Defect formation energy, outward shift of the neighbours and maximum shift of a host atom computed for point defects in crystals that contain copper

For 16 point defects in crystals that contain copper, the defect formation energy, outward shift of the neighbours and maximum shift of a host atom were calculated with SevenNet-l3i5 in SevenNet and collected in the table below.

| crystal | crystal structure | defect | defect formation energy (eV) | mean outward shift of neighbours (Å) | max. shift of a host atom (Å) |
|---|---|---|---|---|---|
| TaCu3Se4 | P-43m | Ta vacancy, cell of 31 atoms | 4.788 | 0.001 | 0.1 |
| ThCu2H2 | P6/mmm | Th vacancy, cell of 29 atoms | 3.746 | 0.036 | 0.0 |
| CaCu2O3 | Pmmn | O vacancy (4-fold site), cell of 23 atoms | 2.603 | -0.067 | 0.2 |
| TaCu | R-3m | Ta vacancy, cell of 31 atoms | 1.904 | -0.064 | 0.1 |
| Cu6SnO8 | Fm-3m | O vacancy, cell of 29 atoms | 1.881 | -0.117 | 0.2 |
| TiCuW | P3m1 | W-on-Ti antisite, cell of 27 atoms | 1.124 | 0.010 | 0.1 |
| LiBeCuIr | F-43m | Be-on-Ir antisite, cell of 32 atoms | 1.056 | 0.035 | 0.1 |
| Cu | fcc | Cu vacancy, cell of 26 atoms | 1.019 | -0.023 | 0.0 |
| AlNiCu2 | F-43m | Ni vacancy, cell of 31 atoms | 0.822 | -0.106 | 0.2 |
| Al2Cu | P-3m1 | Al vacancy, +2% biaxial strain in the (0001) plane, cell of 26 atoms | 0.779 | -0.020 | 0.2 |
| CuS2 | Pa-3 | Cu vacancy, cell of 23 atoms | 0.607 | 0.079 | 0.1 |
| CuAg5Sn2 | Pmm2 | Ag vacancy (site 2 of 3), cell of 31 atoms | 0.309 | -0.070 | 0.3 |
| Cu3N | ReO3 type | Cu vacancy, cell of 31 atoms | 0.162 | -0.063 | 0.1 |
| Cu6GeSn | Pmm2 | Sn-on-Ge antisite, cell of 32 atoms | 0.042 | 0.062 | 0.1 |
| Al6CoCu2Ag | P3m1 | Co-on-Cu antisite (next to 8 Al and 3 Co), cell of 30 atoms | -1.095 | -0.055 | 0.1 |
| CaCuO2 | P4/mmm | Ca-on-Cu antisite, cell of 32 atoms | -2.833 | 0.108 | 0.2 |

The defect formation energy ranged from -2.833 eV for the Ca-on-Cu antisite in CaCuO2 to 4.788 eV for the Ta vacancy in TaCu3Se4. The defect formation energy of a crystal here gave no useful indication of its maximum shift of a host atom. All defects were neutral. Their energies referred to atoms exchanged with the pure elements.